Calculated refractive index at 589 nm, lattice parameter a and formation energy of crystals of space group P4_2/mnm

The following table holds results for 6 crystals of space group P4_2/mnm, namely their refractive index at 589 nm, lattice parameter a and formation energy. These were computed with r2SCAN in VASP 6.6.1.

```json
[
  {"crystal": "Ta2ZnO6", "refractive index at 589 nm": 2.372, "a (Å)": 4.7459, "formation energy (eV/atom)": -2.81},
  {"crystal": "In3Fe", "refractive index at 589 nm": 5.251, "a (Å)": 6.8254, "formation energy (eV/atom)": 0.14},
  {"crystal": "Ta2PdO6", "refractive index at 589 nm": 2.506, "a (Å)": 4.8112, "formation energy (eV/atom)": -2.41},
  {"crystal": "BeS", "refractive index at 589 nm": 2.312, "a (Å)": 5.9127, "formation energy (eV/atom)": -1.17},
  {"crystal": "BeO", "refractive index at 589 nm": 1.671, "a (Å)": 4.6120, "formation energy (eV/atom)": -3.00},
  {"crystal": "In3Os", "refractive index at 589 nm": 4.624, "a (Å)": 7.0399, "formation energy (eV/atom)": -0.08}
]
```

- As a general tendency, the refractive index at 589 nm and the formation energy rise together: crystals whose refractive index at 589 nm is higher usually have a higher formation energy.
- This does not hold for Ta2ZnO6 and BeS. Although Ta2ZnO6 has the higher refractive index at 589 nm of the two (2.372 against 2.312), its formation energy is lower, at −2.81 eV/atom against −1.17 eV/atom.
- The 3 crystals that contain oxygen have a mean refractive index at 589 nm of 2.183, against 4.062 for the rest.
- The two ends of the refractive index at 589 nm column are In3Fe, whose value of 5.251 is the highest, and BeO, whose value of 1.671 is the lowest.